**Computed surface energy, electron affinity, band gap and ionisation energy for films with (11-20) faces that contain arsenic**

The table lists the surface energy, electron affinity, band gap and ionisation energy of 7 films with (11-20) faces that contain arsenic, all calculated with r2SCAN in VASP.

```
crystal	crystal structure	film	surface energy (J/m²)	electron affinity (eV)	band gap (eV)	ionisation energy (eV)
CsCd4As3(11-20)	R-3m	4.5 Å	0.4	2.4	1.396	3.8
SrCuAs(11-20)	P6_3/mmc	8.4 Å	0.9	2.7	0.784	3.5
SrAgAs(11-20)	P6_3/mmc	4.4 Å	0.8	3.0	0.816	3.8
CaAgAs(11-20)	P6_3/mmc	8.8 Å	0.9	3.5	0.496	4.0
GaInBiAs(11-20)	R3m	11.0 Å	0.5	4.0	0.567	4.6
Al2In3As5(11-20)	R3m	6.3 Å	0.7	4.6	0.741	5.4
Ga4SbAsP2(11-20)	R3m	6.1 Å	0.7	4.8	0.472	5.3
```

- Ga4SbAsP2(11-20) has the smallest band gap of the set and CsCd4As3(11-20) the largest, with 0.472 eV and 1.396 eV.
- The electron affinity and the band gap mostly move in opposite directions in this table.
- One exception involves Al2In3As5(11-20) and CaAgAs(11-20). Although Al2In3As5(11-20) has the larger electron affinity, with 4.6 eV against 3.5 eV, its band gap of 0.741 eV is larger than that of CaAgAs(11-20), 0.496 eV.